Crystals of space group P2_1/m compared by mean nearest-neighbour distance and net spin moment per atom

We calculate the mean nearest-neighbour distance and net spin moment per atom of 9 crystals of space group P2_1/m with PBE, using VASP, and collect the results in the table below. The mean atomic mass is fixed by the formula and needs no calculation.

```
crystal     mean atomic mass (u)  mean nearest-neighbour distance (Å)  net moment per atom (μB)
Hf2TiMoSi2                    93                                 2.61                     0.092
CoNiCuSn                      75                                 2.57                     0.319
EuZnAlP2                      61                                 2.53                     1.402
FeCo                          57                                 2.43                     2.179
Fe2SeS                        56                                 2.33                     0.004
Y2TiMnO6                      38                                 2.05                     0.498
FeCoB2                        34                                 1.96                     0.266
LiV2O4                        25                                 1.93                     0.429
TiVO4                         27                                 1.80                     0.167
```

- Hf2TiMoSi2 has the largest mean nearest-neighbour distance in the table (2.61 Å), and TiVO4 has the smallest mean nearest-neighbour distance (1.80 Å).
- The mean nearest-neighbour distance mostly increases along with the mean atomic mass: a higher mean atomic mass usually comes with a larger mean nearest-neighbour distance.
- TiVO4 departs from this trend: its mean atomic mass is higher than that of LiV2O4 (27 u against 25 u), yet its mean nearest-neighbour distance is smaller (1.80 Å against 1.93 Å).